This table lists the Young's modulus, elastic constant C13 and lattice parameter a of 16 crystals of space group P-3m1 that contain nitrogen, which I calculated with PBE in Quantum ESPRESSO.

| crystal | Young's modulus (GPa) | C13 (GPa) | a (Å) |
|---|---|---|---|
| SrZn2N2 | 182.2 | 68.4 | 3.5629 |
| YIn2N3 | 213.0 | 81.2 | 3.4085 |
| Nb4CS2N | 186.6 | 150.3 | 3.3211 |
| ScIn2N3 | 251.8 | 85.6 | 3.2932 |
| Li2SnN2 | 204.8 | 46.6 | 3.2903 |
| YSc2N3 | 324.2 | 83.2 | 3.2870 |
| Li2ZrN2 | 264.8 | 54.1 | 3.2859 |
| Li2HfN2 | 274.9 | 53.9 | 3.2557 |
| Zr2HfN3 | 384.3 | 171.8 | 3.2355 |
| YGa2N3 | 189.1 | 81.9 | 3.2177 |
| AlIn2N3 | 266.4 | 83.4 | 3.1761 |
| Sc2GaN3 | 266.4 | 90.5 | 3.1563 |
| YAl2N3 | 297.1 | 80.1 | 3.1052 |
| Sc2AlN3 | 358.4 | 86.5 | 3.1030 |
| HfTi2N3 | 420.3 | 171.7 | 3.0929 |
| Ti3CN2 | 462.4 | 149.3 | 3.0243 |

Most crystals with a higher Young's modulus come out with a smaller lattice parameter a. Against this tendency, the lattice parameter a of YSc2N3 (3.2870 Å) is larger than that of YGa2N3 (3.2177 Å), although YSc2N3 has a higher Young's modulus (324.2 GPa against 189.1 GPa). I see the same kind of exception for Zr2HfN3 and Sc2GaN3. With 384.3 GPa, Zr2HfN3 has a higher Young's modulus than Sc2GaN3 with 266.4 GPa, but its lattice parameter a of 3.2355 Å is larger than the 3.1563 Å of Sc2GaN3. I find no steady trend in the Young's modulus along YAl2N3 297.1 GPa, YGa2N3 189.1 GPa, YIn2N3 213.0 GPa, where a single element moves down a group.